For 9 crystals that contain antimony, the density and mean nearest-neighbour distance were calculated with PBEsol+D3, using SIESTA, and the results are collected in the following table. Unlike the other columns, the mean atomic mass is obtained from the formula alone and was not calculated.

| crystal | structure | mean atomic mass (u) | density (g/cm³) | mean nearest-neighbour distance (Å) |
|---|---|---|---|---|
| AlSb | wurtzite | 74.4 | 4.23 | 2.66 |
| Ga5Sb4As | Imm2 | 91.1 | 5.52 | 2.58 |
| GaInSb2 | R3m | 107.0 | 5.63 | 2.69 |
| GaIn3Sb3P | Pmm2 | 101.3 | 5.50 | 2.67 |
| Sb2S3 | R-3m | 67.9 | 4.90 | 2.72 |
| BiSbTe3 | P3m1 | 142.7 | 7.33 | 3.07 |
| GaIn2Sb3 | I-4m2 | 110.8 | 5.66 | 2.74 |
| Sr2AuSb | Heusler | 123.5 | 7.08 | 3.35 |
| GaSb | zinc blende | 95.7 | 5.56 | 2.65 |

Of the crystals listed, BiSbTe3 has the highest density (7.33 g/cm³), while AlSb has the lowest density (4.23 g/cm³). Crystals with a higher mean atomic mass are generally found to have a higher density as well, although the trend is not followed in every case. Exceptions do occur. For AlSb, a mean atomic mass of 74.4 u is found together with a density of 4.23 g/cm³, and for Sb2S3, a mean atomic mass of 67.9 u together with a density of 4.90 g/cm³. Thus AlSb has the higher mean atomic mass, but its density is lower. For AlSb, the volume per atom is 29.201 Å³, whereas for Sb2S3 it is 23.010 Å³. This difference is large enough that AlSb is the less dense crystal, even though its atoms are heavier on average.